Calculations with PET-OMat-S in UPET 0.3.1 gave the mean nearest-neighbour distance and surface energy of 13 films that contain scandium shown in the table.

| crystal | crystal structure | film | mean nearest-neighbour distance (Å) | surface energy (J/m²) |
|---|---|---|---|---|
| ScCd3(0001) | P6_3/mmc | 7.2 Å | 3.07 | 0.82 |
| NaLi6Sc(10-10) | R-3m | 4.3 Å | 2.90 | 0.53 |
| Sc2Nb2AgAu(010) | Cm | 6.1 Å | 2.73 | 1.37 |
| Sc2GeTe2Se2(010) | Imm2 | 5.7 Å | 2.68 | 0.13 |
| Sc2BiP(11-20) | P6_3/mmc | 9.4 Å | 2.67 | 1.04 |
| Sc6As2S(110) | C2/m | 10.6 Å | 2.62 | 1.26 |
| ScP(110) | rock salt | 9.3 Å | 2.61 | 1.54 |
| ScTaRu2Si2(100) | Pmn2_1 | 4.0 Å | 2.48 | 2.09 |
| Sc4InN5(001) | I4/m | 4.5 Å | 2.17 | 0.98 |
| Sc3InN4(010) | C2/m | 8.1 Å | 2.16 | 2.30 |
| Sc2AlIn2N5(100) | C2/m | 9.1 Å | 2.13 | 2.21 |
| ScGaN2(11-20) | P3m1 | 5.0 Å | 1.95 | 1.41 |
| Sc3CoC4(100) | Immm | 6.8 Å | 1.82 | 1.63 |

Surface energy: maximum 2.30 J/m² for Sc3InN4(010), minimum 0.13 J/m² for Sc2GeTe2Se2(010). Crystals with a higher surface energy tend to have a smaller mean nearest-neighbour distance. Sc2Nb2AgAu(010) departs from the tendency relative to Sc4InN5(001): surface energy 1.37 J/m² against 0.98 J/m², mean nearest-neighbour distance 2.73 Å against 2.17 Å. Its mean nearest-neighbour distance is thus larger although its surface energy is higher. Another case: ScTaRu2Si2(100) has a higher surface energy than ScGaN2(11-20) (2.09 J/m² vs. 1.41 J/m²), while the mean nearest-neighbour distance of ScTaRu2Si2(100) (2.48 Å) is larger than that of ScGaN2(11-20) (1.95 Å). The 3 crystals that contain indium have a mean surface energy of 1.83 J/m². For the others, the mean is 1.18 J/m².